The densities of states near the Fermi level of crystals that contain silicon

Using Elk at the revPBE level, we obtain the densities of states near the Fermi level for 18 crystals that contain silicon. The table below summarizes them. The crystal structures used here come from an earlier relaxation with PBEsol. The formula of each crystal fixes its mean atomic mass, so this column is not a computed result.

| crystal | structure | DOS within 0.2 eV of the Fermi level (states/eV per atom) | mean atomic mass (u) |
|---|---|---|---|
| PtSi | Pnma | 0.23 | 112 |
| Ir3Si | Cu3Au type | 0.93 | 151 |
| NbSiC2 | P3m1 | 0.38 | 36 |
| NiSi | Pnma | 0.25 | 43 |
| YNi2Si2 | I4/mmm | 0.61 | 52 |
| YPd2Si2 | I4/mmm | 0.49 | 72 |
| HgRu2Si | P4/mmm | 1.06 | 108 |
| TaSiC2 | P3m1 | 0.28 | 58 |
| BaSi2 | P-3m1 | 0.38 | 64 |
| Li3Si | Cu3Au type | 0.52 | 12 |
| CaSi | Cmcm | 0.44 | 34 |
| SiGe | NiAs type | 0.34 | 50 |
| CoSi | zinc blende | 0.49 | 44 |
| CoSi | CsCl type | 0.85 | 44 |
| CoSi | NiAs type | 0.50 | 44 |
| YRh2Si2 | I4/mmm | 0.42 | 70 |
| WSi2 | I4/mmm | 0.08 | 80 |
| PdSi | Pnma | 0.24 | 67 |

Knowing the mean atomic mass of a crystal in this table tells little about its density of states near the Fermi level. The series NiSi 0.25 states/eV per atom, PdSi 0.24 states/eV per atom, PtSi 0.23 states/eV per atom changes only one element, moving down its group, and the density of states near the Fermi level drops at each step.